**Computed maximum atomic spin moment, density and band gap for crystals that contain lutetium**

Using PBE as implemented in VASP, we obtain the maximum atomic spin moment, density and band gap of 7 crystals that contain lutetium, shown in the table. The mean atomic mass follows from the formula alone and is not a result of the calculations.

| crystal | max. spin moment of an atom (μB) | mean atomic mass (u) | density (g/cm³) | band gap (eV) |
|---|---|---|---|---|
| LuTiB2O6 (R-3) | 0.9 | 34 | 5.4 | 0.000 |
| LuFeCoO4 (R3m) | 3.9 | 51 | 6.9 | 0.000 |
| LaLu2FeO6 (Amm2) | 3.9 | 64 | 7.9 | 0.822 |
| Lu2Co3Si5 (Ibam) | 0.2 | 67 | 7.7 | 0.000 |
| LuFe2 (cubic Laves) | 1.8 | 96 | 10.4 | 0.000 |
| Lu2InNi2 (P4/mbm) | 0.0 | 116 | 10.1 | 0.000 |
| DyLuPt2Bi2 (P-4m2) | 4.6 | 191 | 12.5 | 0.000 |

A higher mean atomic mass largely goes together with a higher density, though not for every pair of crystals. Lu2Co3Si5 departs from this trend: its mean atomic mass is higher than that of LaLu2FeO6 (67 u against 64 u), yet its density is lower (7.7 g/cm³ against 7.9 g/cm³). Averaged over the 3 crystals that contain oxygen, the density is 6.7 g/cm³, compared with 10.2 g/cm³ for the rest.

Band gaps calculated with PBE are usually smaller than measured ones. Calculations with PBE usually overestimate volumes slightly, which makes the densities slightly too low.